**Elastic constant C13, elastic constant C33 and lattice parameter a of crystals of space group P4mm**

Below are calculated elastic constant C13, elastic constant C33 and lattice parameter a for 6 crystals of space group P4mm. Method: PET-OMat-S+D3(BJ), program: UPET. Mean atomic mass is listed for reference. It follows from the formula. Keep in mind that some of these crystals exist only on paper. Calculations of this kind don't show which ones can be made.

| crystal | C13 (GPa) | C33 (GPa) | a (Å) | mean atomic mass (u) |
|---|---|---|---|---|
| YScIn2N4 | 118 | 294.6 | 3.335 | 52.44 |
| BaMg2AsP | 31 | 60.2 | 4.456 | 58.37 |
| BaCd2AsP | 29 | 63.1 | 4.478 | 93.61 |
| BaCa2AsP | 21 | 43.1 | 4.990 | 64.68 |
| BaSr2AsP | 20 | 30.4 | 5.291 | 83.69 |
| CsTlICl | 3 | 20.1 | 4.900 | 124.91 |

Crystals with a higher elastic constant C33 mostly have a higher elastic constant C13 as well, though not in every case. This does not hold for BaCd2AsP and BaMg2AsP, though: the elastic constant C33 of BaCd2AsP is higher (63.1 GPa compared with 60.2 GPa), yet its elastic constant C13 is lower than that of BaMg2AsP (29 GPa compared with 31 GPa). Down one group: BaMg2AsP 60.2 GPa, BaCa2AsP 43.1 GPa, BaSr2AsP 30.4 GPa. The elastic constant C33 decreases at each step.